Crystals that contain tantalum: densities of states near the Fermi level

This table covers 11 crystals that contain tantalum. Its columns give the densities of states near the Fermi level. The numbers come from r2SCAN+rVV10 calculations run in VASP. All structures had been relaxed in advance. That relaxation used PBE, a different method. The column with the mean atomic mass needs no calculation. You can get it from the formula alone.

| crystal | structure | mean atomic mass (u) | DOS within 0.2 eV of the Fermi level (states/eV per atom) |
|---|---|---|---|
| Ta6GaPb | Pm-3 | 170.3 | 1.3 |
| Ta3Co3RuGe | R3 | 111.7 | 0.8 |
| ZrTaMn | Imma | 109.0 | 0.7 |
| Ta2Se5 | P2/m | 108.1 | 0.6 |
| TaNbS5 | Pm | 62.0 | 0.5 |
| Ta2Nb2MoC5 | Imm2 | 70.4 | 0.4 |
| TaAlN | P4/nmm | 74.0 | 0.4 |
| TaVO4 | Cmmm | 49.3 | 0.3 |
| TaCrSe4 | Cmmm | 91.5 | 0.3 |
| TiTaNbC3 | I4mm | 59.6 | 0.3 |
| TaW2Si6 | C222 | 79.7 | 0.2 |

There is a tendency in the table. Crystals with a higher mean atomic mass generally show a higher density of states near the Fermi level. It holds for most crystals, but not necessarily for all. The trend has exceptions, and TaCrSe4 and TaNbS5 are one example. TaCrSe4 has a higher mean atomic mass than TaNbS5 (91.5 u versus 62.0 u). Still, the density of states near the Fermi level of TaCrSe4 is lower (0.3 states/eV per atom versus 0.5 states/eV per atom). The same kind of exception appears with TaW2Si6 and Ta2Nb2MoC5. With 79.7 u, TaW2Si6 has the higher mean atomic mass of the two, since Ta2Nb2MoC5 has 70.4 u. Its density of states near the Fermi level, however, is lower. It is 0.2 states/eV per atom for TaW2Si6 and 0.4 states/eV per atom for Ta2Nb2MoC5. Let us start with the density of states near the Fermi level. Ta6GaPb has the highest density of states near the Fermi level in the table, at 1.3 states/eV per atom. TaW2Si6 has the lowest, at 0.2 states/eV per atom.